**Table of band gap, surface energy and electron affinity for films with (11-20) faces**

Calculated with PBE in Quantum ESPRESSO: band gap, surface energy and electron affinity for 9 films with (11-20) faces.

```
crystal             crystal structure    film  band gap (eV)  surface energy (J/m²)  electron affinity (eV)
CsKBr2(11-20)                    R-3m   5.0 Å            4.1                  0.146                   1.584
ZnBe3Te2S2(11-20)                 R3m   3.8 Å            3.2                  0.229                   2.827
Al2PN(11-20)                     P3m1   3.5 Å            2.6                  0.356                   3.074
Li2TaSbO6(11-20)                  R-3   7.8 Å            2.1                  1.300                   5.038
CdS(11-20)                   wurtzite   8.4 Å            1.8                  0.313                   4.303
Al2GaIn2As5(11-20)                R3m   4.2 Å            1.7                  0.421                   3.630
Al4GaP5(11-20)                    R3m   7.8 Å            1.4                  0.856                   4.304
Ga4As3P(11-20)                    R3m   8.0 Å            1.1                  0.574                   3.919
AlGa2As2P(11-20)                 P3m1  10.0 Å            0.9                  0.649                   4.274
```

Crystals with a higher surface energy mostly have a larger electron affinity, with some exceptions. Compare Al2GaIn2As5(11-20) and CdS(11-20). Al2GaIn2As5(11-20) has a higher surface energy (0.421 J/m² vs 0.313 J/m²), but its electron affinity is smaller: 3.630 eV vs 4.303 eV. Surface energy is highest for Li2TaSbO6(11-20) (1.300 J/m²) and lowest for CsKBr2(11-20) (0.146 J/m²).